For this report I calculated the ionisation energy and minimum direct gap of 7 films that contain rubidium, using HSE06@PBE in GPAW, and the results are gathered in the table below. The geometries come from an earlier relaxation with PBE.

```
crystal,crystal structure,film,ionisation energy (eV),minimum direct gap (eV)
Rb2O(10-11),R-3m,7.3 Å,3.0,1.73
RbAlO2(010),Pna2_1,11.9 Å,5.8,4.39
RbKCl2(110),P4/mmm,13.1 Å,7.1,6.01
Rb5H4Cl(001),I4/mmm,9.3 Å,4.3,3.46
RbClO3(11-20),R3m,9.1 Å,7.4,6.66
RbLuSO(11-20),R3m,3.7 Å,5.6,3.82
RbNaICl(110),P4mm,9.7 Å,6.4,4.88
```

Of the crystals in the table, RbClO3(11-20) has the highest ionisation energy (7.4 eV) and Rb2O(10-11) has the lowest ionisation energy (3.0 eV). The order of the crystals by ionisation energy is identical to their order by minimum direct gap.